The table below lists the band gap and density of 9 crystals of space group P2_1/m, all calculated with rev-vdW-DF2 in CP2K 2026.2.

```
crystal    band gap (eV)  density (g/cm³)
V2O5               1.456            3.734
HfTiN2Cl2          1.154            5.014
Pb2TeSe            0.527            7.760
Sn2TeSe            0.524            5.828
Ge2TeSe            0.511            5.430
HfTiTeSe3          0.000            6.552
TiW                0.000           12.001
TiSnTeSe3          0.000            5.577
ReMoSe4            0.000            7.835
```

The density is highest for TiW, at 12.001 g/cm³, and lowest for V2O5, at 3.734 g/cm³. If we order the crystals by density, the band gap mostly decreases along the list, so a higher density tends to come with a smaller band gap. One exception is Pb2TeSe compared with TiSnTeSe3. Its density of 7.760 g/cm³ exceeds the 5.577 g/cm³ of TiSnTeSe3, while its band gap of 0.527 eV is larger than the 0.000 eV of TiSnTeSe3. The density increases steadily through the series Ge2TeSe 5.430 g/cm³, Sn2TeSe 5.828 g/cm³, Pb2TeSe 7.760 g/cm³, in which one element descends its group of the periodic table. Whether every crystal in the list can be made is not something these calculations reveal, and some of them exist only on paper.